Table: defect formation energy and outward shift of the neighbours of niobium vacancies

The 18 niobium vacancies in the following table were each treated with PBEsol in Quantum ESPRESSO, and the table shows the calculated defect formation energy and outward shift of the neighbours.

```
crystal,crystal structure,defect,defect formation energy (eV),mean outward shift of neighbours (Å)
LiNbO3,R3c,"Nb vacancy, cell of 39 atoms",17.52,0.31
TaNbS2F4,P4/mmm,"Nb vacancy, cell of 31 atoms",1.90,0.15
Nb3CN2,P-6m2,"Nb vacancy (next to 6 N), cell of 23 atoms",4.34,0.11
TaNb3N4,P-6m2,"Nb vacancy (site 1 of 2), cell of 31 atoms",4.01,0.08
HfTa2Nb3N6,Amm2,"Nb vacancy (site 1 of 3), cell of 23 atoms",1.84,0.07
NbMoCN,P3m1,"Nb vacancy, cell of 35 atoms",2.38,0.06
TaNbC2,P4/mmm,"Nb vacancy, cell of 31 atoms",4.88,0.01
TiNbRu2,Heusler,"Nb vacancy, cell of 31 atoms",1.21,0.00
Nb2PC,P6_3/mmc,"Nb vacancy, cell of 31 atoms",4.01,-0.02
Nb3Pt,Pm-3n,"Nb vacancy, cell of 31 atoms",2.46,-0.03
TiNbB4,P6/mmm,"Nb vacancy, cell of 23 atoms",3.53,-0.04
NbP,I4_1md,"Nb vacancy, cell of 35 atoms",2.61,-0.04
NbGe2,P6_222,"Nb vacancy, cell of 26 atoms",2.94,-0.05
NbMo2,CdI2 type,"Nb vacancy, cell of 26 atoms",3.38,-0.05
TaNbMo2,I4/mmm,"Nb vacancy, −3% biaxial strain in the (001) plane, cell of 31 atoms",4.26,-0.05
TaNbAs2,Imm2,"Nb vacancy, −2.4% biaxial strain in the (001) plane, cell of 35 atoms",3.44,-0.08
Nb,bcc,"Nb vacancy, cell of 31 atoms",2.70,-0.14
LaYNb2O8,C2,"Nb vacancy (site 2 of 2), cell of 23 atoms",12.81,-0.51
```

For this set of crystals, the outward shift of the neighbours neither rises nor falls consistently with the defect formation energy. Of the crystals in the table, the Nb vacancy in LiNbO3 has the largest outward shift of the neighbours (0.31 Å) and the Nb vacancy in LaYNb2O8 the smallest outward shift of the neighbours (-0.51 Å).